I calculated the surface energy and band gap of 9 films that contain sulfur with PBE. The program used was Quantum ESPRESSO 7.5. The results are collected in the table.

\begin{tabular}{lrrrr}
\hline
crystal & crystal structure & film & surface energy (J/m²) & band gap (eV) \\
\hline
MgCdS2(11-20) & P3m1 & 4.1 Å & 0.36 & 2.88 \\
Zn4SeS3(010) & Cm & 3.9 Å & 0.28 & 2.71 \\
Cd3Se2S(100) & Imm2 & 8.6 Å & 0.28 & 1.43 \\
GaCuS2(110) & I-42d & 5.7 Å & 0.40 & 1.04 \\
In2TeS(100) & Pmn2\_1 & 6.4 Å & 0.28 & 0.46 \\
GaCuSeS(010) & Cc & 7.8 Å & 0.34 & 1.15 \\
Ba2S3(110) & I4\_1md & 8.6 Å & 0.37 & 2.15 \\
Rb2S(111) & antifluorite & 13.6 Å & 0.15 & 1.76 \\
CuSbS2(010) & Pnma & 7.7 Å & 0.19 & 0.74 \\
\hline
\end{tabular}

The table spans values of the surface energy from 0.15 J/m² to 0.40 J/m². The top value is found for GaCuS2(110). The bottom value is found for Rb2S(111). In this table, the band gap and the surface energy are not clearly related.